Data brief: minimum optical phonon frequency, formation energy, density and maximum zone-centre phonon frequency without LO shift of crystals of three elements

Using SevenNet-0 in SevenNet, the minimum optical phonon frequency, formation energy, density and maximum zone-centre phonon frequency without LO shift were calculated for 16 crystals of three elements, and the results are tabulated below.

| crystal | min. optical phonon at Γ (cm⁻¹) | formation energy (eV/atom) | density (g/cm³) | max. phonon at Γ, no LO shift (cm⁻¹) |
|---|---|---|---|---|
| Nb2GaC (P6_3/mmc) | 56.24 | -0.553 | 7.5 | 600.51 |
| MgInBi (P4/nmm) | 11.01 | -0.099 | 6.5 | 162.40 |
| Co2PtSi6 (I4/mmm) | 54.65 | -0.469 | 6.4 | 386.32 |
| GeSiO3 (Amm2) | -94.82 | -1.884 | 4.0 | 905.66 |
| La2TeS2 (P-3m1) | 68.29 | -2.060 | 5.1 | 208.25 |
| NbMnC (Pnc2) | -45.75 | -0.128 | 7.5 | 693.29 |
| ScHfC2 (R-3m) | 173.05 | -0.715 | 8.0 | 749.29 |
| BaZrO3 (cubic perovskite) | 83.10 | -3.269 | 6.0 | 472.07 |
| CuAgO (half-Heusler) | 61.78 | 0.165 | 7.6 | 162.67 |
| YAlO3 (cubic perovskite) | -92.48 | -3.230 | 5.3 | 780.56 |
| AlInO3 (R3c) | 138.24 | -2.255 | 6.0 | 649.21 |
| YScN2 (C2/m) | 143.27 | -1.807 | 5.1 | 611.61 |
| ZnHgO2 (P-4m2) | 41.59 | -0.815 | 8.1 | 431.28 |
| Mg4Ta2Se9 (P-3c1) | 22.55 | -0.909 | 5.5 | 234.46 |
| Ti4NbN5 (R-3m) | 98.83 | -1.632 | 5.9 | 609.65 |
| Co4GeBi (P-6m2) | -96.42 | 0.234 | 10.5 | 211.08 |

The highest density belongs to Co4GeBi and the lowest density to GeSiO3. The formation energy and the density broadly move together: crystals with a higher formation energy generally have a higher density. Compare MgInBi with ZnHgO2: the formation energy is -0.099 eV/atom against -0.815 eV/atom, so higher for MgInBi, while the density of MgInBi is lower, 6.5 g/cm³ against 8.1 g/cm³. The table gives phonon frequencies. Imaginary frequencies appear as negative values and show that the structure is not stable in this form.